Single layers that contain selenium: electron affinity and ionisation energy

Calculated with r2SCAN in VASP: electron affinity and ionisation energy of 12 single layers that contain selenium. All crystals were relaxed with PBE first.

| crystal | electron affinity (eV) | ionisation energy (eV) |
|---|---|---|
| Ga3Se2S | 3.81 | 6.22 |
| Ti2SeS3 | 5.86 | 6.63 |
| WMoSe2S2 | 4.07 | 5.68 |
| As2Se2S | 3.68 | 5.85 |
| Hf3Se5S | 4.97 | 6.01 |
| Al2SeS | 3.90 | 6.25 |
| MnBi2Te2Se2 | 4.47 | 5.54 |
| TiSeS | 5.77 | 6.37 |
| In3Se2S | 4.45 | 6.33 |
| As4SeS5 | 3.68 | 6.15 |
| HfTiSe4 | 5.41 | 5.56 |
| Al3Se2S | 3.86 | 6.20 |

- The ionisation energy ranges from 5.54 eV for MnBi2Te2Se2 to 6.63 eV for Ti2SeS3.
- Here the electron affinity varies without a clear connection to the ionisation energy.
- Similar ionisation energy does not mean similar electron affinity. For MnBi2Te2Se2 and HfTiSe4, the ionisation energy is 5.54 eV and 5.56 eV, the electron affinity 4.47 eV and 5.41 eV.